Crystals that contain nickel compared by densities of states near the Fermi level

For 9 crystals that contain nickel, the following table gives the densities of states near the Fermi level as calculated with optB86b-vdW in VASP. All calculations start from crystal structures relaxed with PBEsol. The mean atomic mass is included for reference and follows from the formula alone.

\begin{tabular}{lrr}
\hline
crystal & mean atomic mass (u) & DOS within 0.2 eV of the Fermi level (states/eV per atom) \\
\hline
NiRu (R-3m) & 79.88 & 1.306 \\
CoNi2PdGe4 (Pm) & 71.66 & 0.312 \\
NbNi3 (Pmmn) & 67.25 & 0.640 \\
Co2NiCu3 (P-3m1) & 61.20 & 1.039 \\
NiCu (R-3m) & 61.12 & 0.839 \\
NiPdSi2 (Pmn2\_1) & 55.32 & 0.290 \\
NiS (R3m) & 45.38 & 0.471 \\
CoNiSi4 (R-3m) & 38.33 & 0.179 \\
Sc3NiC4 (Immm) & 30.20 & 0.269 \\
\hline
\end{tabular}

- As a rule of thumb, the mean atomic mass tends to be higher where the density of states near the Fermi level is higher. There are exceptions.
- Not all crystals follow this pattern. The density of states near the Fermi level is higher for NiCu (0.839 states/eV per atom) than for CoNi2PdGe4 (0.312 states/eV per atom), whereas the mean atomic mass of NiCu (61.12 u) is lower than that of CoNi2PdGe4 (71.66 u).
- Of all the crystals in the table, NiRu has the highest density of states near the Fermi level at 1.306 states/eV per atom, while CoNiSi4 has the lowest density of states near the Fermi level at 0.179 states/eV per atom.